Below you'll find the net spin moment per atom and density of states near the Fermi level of 14 films with (001) faces. Everything was calculated in GPAW at the LDA level. Before any of this, the crystal structures were relaxed using PBEsol.

| crystal | crystal structure | film | net moment per atom (μB) | DOS within 0.2 eV of the Fermi level (states/eV per atom) |
|---|---|---|---|---|
| TiAu2(001) | I4/mmm | 16.9 Å | 0.00 | 1.056 |
| Ti3O5(001) | – | 10 Å, Ti at the surface | 0.00 | 0.480 |
| Ta2NbV2Si2Ge2(001) | – | 13 Å, V at the surface | 0.12 | 0.991 |
| V(001) | bcc | 5.9 Å | 0.27 | 1.769 |
| NiPd(001) | – | 9 Å, Pd at the surface | 0.52 | 1.583 |
| MnAlGe(001) | P4/nmm | 17.5 Å | 0.63 | 0.681 |
| MnZn2Se3(001) | – | 8 Å, Zn at the surface | 0.69 | 0.384 |
| Co2Cu3(001) | Immm | 6.3 Å | 0.74 | 1.369 |
| CoRu(001) | – | 8 Å, Ru at the surface | 0.88 | 1.760 |
| CoPd(001) | – | 9 Å, Pd at the surface | 1.11 | 1.351 |
| Fe2As(001) | P4/nmm | 5.8 Å | 1.17 | 0.774 |
| FeCo3(001) | – | 8 Å, Fe at the surface | 1.83 | 1.165 |
| MnSe(001) | – | 8 Å, Mn at the surface | 2.25 | 0.561 |
| Fe(001) | fcc | 3.4 Å | 2.61 | 0.976 |

The highest density of states near the Fermi level in the table belongs to V(001), at 1.769 states/eV per atom, and the lowest to MnZn2Se3(001), at 0.384 states/eV per atom. If you try to line up net spin moment per atom against density of states near the Fermi level here, no pattern really shows up. Averaged over the 3 crystals that contain manganese, density of states near the Fermi level comes to 0.542 states/eV per atom. For all the others it's 1.207 states/eV per atom.